Below are 8 point defects in crystals that contain tellurium with their maximum gap near the Fermi level, defect formation energy, outward shift of the neighbours and maximum shift of a host atom, all calculated with LDA using CP2K 2026.2.

```
crystal    crystal structure                                                                                     defect  max. gap near the Fermi level (eV)  defect formation energy (eV)  mean outward shift of neighbours (Å)  max. shift of a host atom (Å)
BiSbTeSe2                  –                                                        Sb vacancy, sheet, cell of 19 atoms                                0.66                         2.540                                −0.043                          0.271
CdHgTeSe                Pmm2                                                               Se vacancy, cell of 31 atoms                                0.57                         2.214                                −0.143                          0.881
SnBiSbTe4                R3m                                                               Sb vacancy, cell of 27 atoms                                0.38                         1.334                                −0.005                          0.193
Bi3SbTe6                   –                                   Te-on-Bi antisite (site 1 of 3), sheet, cell of 20 atoms                                0.30                         1.143                                 0.025                          0.392
Sn4Te2SeS               P2/m  S-on-Te antisite (site 1 of 2), −1.5% biaxial strain in the (001) plane, cell of 32 atoms                                0.28                        −0.319                                −0.151                          0.155
Ga4TeSeS2                R3m                                                         S-on-Se antisite, cell of 32 atoms                                0.26                        −0.357                                −0.038                          0.038
In4TeSe2S               P3m1                                                 Se vacancy (site 1 of 2), cell of 31 atoms                                0.24                         2.495                                −0.237                          0.241
Sb2Te2Se                R-3m                                                               Sb vacancy, cell of 34 atoms                                0.20                         1.947                                 0.018                          0.096
```

- Crystals with a larger maximum gap near the Fermi level mostly have a larger maximum shift of a host atom.
- An exception: the S-on-Te antisite in Sn4Te2SeS has a larger maximum gap near the Fermi level than the Se vacancy in In4TeSe2S (0.28 eV against 0.24 eV), and still its maximum shift of a host atom of 0.155 Å is smaller than that of the Se vacancy in In4TeSe2S, 0.241 Å.
- Those that contain sulfur, 3 in all, average 0.26 eV in maximum gap near the Fermi level. The remaining crystals average 0.42 eV.
- The largest maximum gap near the Fermi level belongs to the Sb vacancy in BiSbTeSe2, at 0.66 eV, and the smallest maximum gap near the Fermi level to the Sb vacancy in Sb2Te2Se, at 0.20 eV.

The defects are neutral, and their energies are for atoms exchanged with the pure elements.